### Crystals of space group R32: density and degree of spin polarisation near the Fermi level

The density and degree of spin polarisation near the Fermi level of 7 crystals of space group R32 were computed at the PBEsol level with Quantum ESPRESSO. The table below collects the results.

| crystal | density (g/cm³) | degree of spin polarisation (%) |
|---|---|---|
| VAlO3 | 4.5 | 100 |
| VAlS3 | 3.4 | 99 |
| VAlSe3 | 5.3 | 98 |
| BaTi3O6 | 5.4 | 88 |
| SrTi3O6 | 4.9 | 85 |
| SrZrFe2O6 | 6.0 | 78 |
| CaZrRu2O6 | 6.6 | 43 |

As a tendency, the density was lower for crystals with a higher degree of spin polarisation near the Fermi level. Against this tendency, the density of VAlO3 (4.5 g/cm³) was higher than that of VAlS3 (3.4 g/cm³), even though its degree of spin polarisation near the Fermi level was higher (100 % against 99 %).